Results for crystals with the cubic perovskite structure that contain oxygen: band gaps

VASP was used to calculate band gaps at the PBE+U level for 6 crystals with the cubic perovskite structure that contain oxygen, and the table reports the values obtained. Atomic positions and cell parameters were taken from a preceding PBE relaxation. The mean atomic mass is not a calculated result. It follows directly from the chemical formula.

| crystal | band gap (eV) | mean atomic mass (u) |
|---|---|---|
| BaTiO3 | 2.20 | 46.6 |
| SrHfO3 | 3.71 | 62.8 |
| SrRuO3 | 0.00 | 47.3 |
| SrTiO3 | 2.35 | 36.7 |
| SrNbO3 | 0.00 | 45.7 |
| SrSnO3 | 1.05 | 50.9 |

A close match in mean atomic mass between BaTiO3 and SrRuO3 (46.6 u, 47.3 u) is accompanied by a clear difference in band gap (2.20 eV, 0.00 eV). No clear relation between mean atomic mass and band gap is seen in this table.